Notes on bulk modulus, volume per atom and density of states near the Fermi level in crystals that contain tantalum

Calculated bulk modulus, volume per atom and density of states near the Fermi level for 9 crystals that contain tantalum (PBEsol, the unnamed code). The column of mean atomic mass was worked out from the formulae, not calculated.

```
crystal,mean atomic mass (u),bulk modulus (GPa),volume per atom (Å³),DOS within 0.2 eV of the Fermi level (states/eV per atom)
Ti3TaAl2N2 (P3m1),51,178.8,13.08,0.44
Ta3Pb (Pm-3n),188,184.9,18.70,1.05
Ta2SiC (Pmm2),100,209.7,14.18,0.55
TaAlCoPt (P4mm),115,230.3,13.67,0.56
Ta3Mo2 (R-3m),147,237.1,16.59,0.73
Ta2Co (I4/mcm),140,240.3,15.06,0.83
TaAl2W5 (P-4m2),144,255.3,15.46,0.30
TaPt6Mo (P-6m2),181,294.8,15.20,0.55
Ta3WC4 (Pm-3m),97,355.5,10.76,0.35
```

There is a general tendency here for a larger volume per atom to go with a higher mean atomic mass. The trend fails for Ti3TaAl2N2 and Ta3WC4. Although the volume per atom of Ti3TaAl2N2 is larger (13.08 Å³, against 10.76 Å³), its mean atomic mass is lower, at 51 u against 97 u. Of all entries, Ta3Pb shows the largest volume per atom (18.70 Å³) and Ta3WC4 the smallest (10.76 Å³).